Each row gives Debye temperature and mean nearest-neighbour distance for one of 14 crystals that contain arsenic. The values come from PBE+D3(BJ) calculations in SIESTA.

| crystal | elastic Debye temperature (K) | mean nearest-neighbour distance (Å) |
|---|---|---|
| Al2AsP (R3m) | 446.9 | 2.3962 |
| Ga4AsP3 (P-43m) | 390.3 | 2.3898 |
| InBAsP (R3m) | 374.9 | 2.1560 |
| Ga2AsP (P-4m2) | 372.1 | 2.4072 |
| Al4SbAs3 (P-43m) | 356.8 | 2.5062 |
| Ga4As3P (P-43m) | 354.9 | 2.4254 |
| Ga4SbAsP2 (P-42m) | 341.0 | 2.4482 |
| Al2SbAs (P-4m2) | 323.6 | 2.5412 |
| Al2SbAs (P3m1) | 321.2 | 2.5294 |
| GaInAsN (I2_12_12_1) | 316.3 | 2.2063 |
| Al4Sb3As (P-43m) | 303.4 | 2.5740 |
| Mg2AsCl (R3m) | 208.1 | 2.5528 |
| KSr2AsBr2 (P-6m2) | 201.5 | 3.1777 |
| RbLuAsI (R3m) | 181.2 | 3.0349 |

In most cases, the crystal with the higher Debye temperature has the smaller mean nearest-neighbour distance. Compare Al4SbAs3 with GaInAsN. The Debye temperature is 356.8 K for Al4SbAs3 and 316.3 K for GaInAsN. The mean nearest-neighbour distance is 2.5062 Å for Al4SbAs3 and 2.2063 Å for GaInAsN, so Al4SbAs3 has the larger mean nearest-neighbour distance despite its higher Debye temperature. Of all crystals listed, Al2AsP has the highest Debye temperature (446.9 K) and RbLuAsI the lowest (181.2 K).